# Elastic constant C11, elastic constant C13, minimum optical phonon frequency and Debye temperature of crystals that contain indium: calculated values

The following table gives calculated values of the elastic constant C11, elastic constant C13, minimum optical phonon frequency and Debye temperature for 11 crystals that contain indium. All calculations were carried out with SevenNet-l3i5+D3(BJ) in SevenNet.

| crystal | structure | C11 (GPa) | C13 (GPa) | min. optical phonon at Γ (cm⁻¹) | elastic Debye temperature (K) |
|---|---|---|---|---|---|
| RbInH8N4 | P4/n | 26 | 13.39 | 36 | 259.8 |
| Ga3In2As4N | R3m | 88 | 39.01 | 28 | 236.6 |
| Ga2InCuO4 | P-6m2 | 203 | 44.42 | 29 | 405.7 |
| Be2InN2Cl | P-6m2 | 347 | 77.83 | 84 | 583.8 |
| YGaIn4N6 | P3 | 203 | 93.67 | 92 | 367.6 |
| GaIn4BN6 | P3 | 221 | 98.29 | 104 | 431.9 |
| Zn2AlIn3O8 | R-3m | 247 | 105.21 | 71 | 466.3 |
| Al3InO6 | R3 | 395 | 110.12 | 181 | 730.6 |
| ScGaIn2O6 | R3 | 288 | 114.56 | 133 | 483.2 |
| ScGa2InO6 | P-3m1 | 268 | 129.47 | 94 | 536.3 |
| InBN2 | P-4m2 | 418 | 146.96 | 234 | 607.5 |

The minimum optical phonon frequency and the elastic constant C13 went largely together: a higher minimum optical phonon frequency usually came with a higher elastic constant C13. An exception was found in YGaIn4N6 and Zn2AlIn3O8. Although the minimum optical phonon frequency was higher for YGaIn4N6 (92 cm⁻¹) than for Zn2AlIn3O8 (71 cm⁻¹), the elastic constant C13 of YGaIn4N6 was lower: 93.67 GPa against 105.21 GPa. The tendency was likewise broken by Al3InO6 when set beside ScGa2InO6. Its minimum optical phonon frequency was higher, 181 cm⁻¹ as opposed to 94 cm⁻¹ for ScGa2InO6, while its elastic constant C13 was lower, 110.12 GPa as opposed to 129.47 GPa. The highest minimum optical phonon frequency in the table was that of InBN2, 234 cm⁻¹, and the lowest was that of Ga3In2As4N, 28 cm⁻¹.